Table of elastic constant C44, Poisson's ratio, elastic constant C13 and transverse speed of sound for crystals that contain titanium

We calculated the elastic constant C44, Poisson's ratio, elastic constant C13 and transverse speed of sound of 12 crystals that contain titanium with PBE, using Quantum ESPRESSO. The table collects the results.

```
crystal    structure  C44 (GPa)  Poisson's ratio  C13 (GPa)  transverse speed of sound (km/s)
Cs2TiF6        P-3m1          6            0.320         10                               1.3
Rb2TiF6        P-3m1          6            0.315         11                               1.6
TiSnPb2O6       P4mm         18            0.313         53                               2.0
TiH2          I4/mmm         17            0.427        119                               2.4
Ti2SnPbO6       P4mm         28            0.253         42                               2.4
SrTi2PbO6       P4mm         50            0.255         70                               2.6
Ba2TiPbO6       P4mm         66            0.243         63                               3.1
TiTaAl5Co     P4/mmm         94            0.246         75                               3.7
HfTiN2        P4/mmm        137            0.236        115                               4.2
HfTi2N3        P-3m1        190            0.232        172                               4.5
TiO2        P4_2/mnm        117            0.278        149                               5.1
TiO2          rutile        115            0.278        150                               5.1
```

Crystals with a higher elastic constant C44 mostly have a higher transverse speed of sound too. HfTiN2 and TiO2 (rutile) go against this. HfTiN2 has the higher elastic constant C44, 137 GPa to 115 GPa, while its transverse speed of sound of 4.2 km/s is lower than the 5.1 km/s of TiO2 (rutile).